Fermi velocity, minimum optical phonon frequency and lattice parameter a of crystals of the Cu3Au type

The table lists the Fermi velocity, minimum optical phonon frequency and lattice parameter a of 13 crystals of the Cu3Au type, calculated with rev-vdW-DF2 in CP2K.

| crystal | mean Fermi velocity (×10⁵ m/s) | min. optical phonon at Γ (cm⁻¹) | a (Å) |
|---|---|---|---|
| ZnAg3 | 12.54 | 79.62 | 4.0647 |
| LaPd3 | 7.45 | 93.16 | 4.2250 |
| Al3Rh | 6.28 | 118.60 | 3.8708 |
| TaRh3 | 5.25 | 121.12 | 3.8782 |
| ZnPt3 | 4.37 | 107.58 | 3.9153 |
| HfRh3 | 4.21 | 130.95 | 3.9298 |
| YPt3 | 3.94 | 119.71 | 4.1040 |
| ScPd3 | 3.67 | 133.21 | 3.9832 |
| AlIr3 | 3.31 | 90.03 | 3.8459 |
| GaIr3 | 2.92 | 74.46 | 3.8645 |
| TiPd3 | 2.07 | 136.88 | 3.9055 |
| TaPd3 | 2.05 | 105.64 | 3.9495 |
| Sc3Zn | 1.75 | 120.91 | 4.3642 |

- Values of lattice parameter a range from 3.8459 Å for AlIr3 to 4.3642 Å for Sc3Zn.
- Sorting by minimum optical phonon frequency does not bring the lattice parameter a into any clear order.
- Of the entries, 3 contain zinc. Their mean lattice parameter a is 4.1147 Å, compared with 3.9556 Å for the others.